**Calculated maximum zone-centre phonon frequency without LO shift, heat capacity at 300 K and density of crystals of four elements**

This table contains 6 crystals of four elements. Their maximum zone-centre phonon frequency without LO shift, heat capacity at 300 K and density were computed with PET-OMAD-S in UPET 0.3.1.

```
crystal     structure  max. phonon at Γ, no LO shift (cm⁻¹)  isobaric heat capacity at 300 K (J/(K·mol of atoms))  density (g/cm³)
Rb2HgSnTe4      I-42m                                 184.4                                                  25.5             5.93
Al3SbAsP           Cm                                 409.8                                                  22.0             3.58
SrGaGeH          P3m1                                1119.7                                                  20.0             5.17
YNi2B2C        I4/mmm                                1261.9                                                  18.9             6.29
Y2ScGaN4         R-3m                                 613.1                                                  20.7             5.91
AlBPN            P3m1                                 823.7                                                  15.8             3.01
```

As a rule, crystals whose maximum zone-centre phonon frequency without LO shift is higher have a lower heat capacity at 300 K. The tendency is not followed by SrGaGeH and AlBPN. Although the maximum zone-centre phonon frequency without LO shift of SrGaGeH is higher (1119.7 cm⁻¹ against 823.7 cm⁻¹), its heat capacity at 300 K is higher than that of AlBPN (20.0 J/(K·mol of atoms) against 15.8 J/(K·mol of atoms)). The maximum zone-centre phonon frequency without LO shift ranges from 184.4 cm⁻¹ for Rb2HgSnTe4 to 1261.9 cm⁻¹ for YNi2B2C.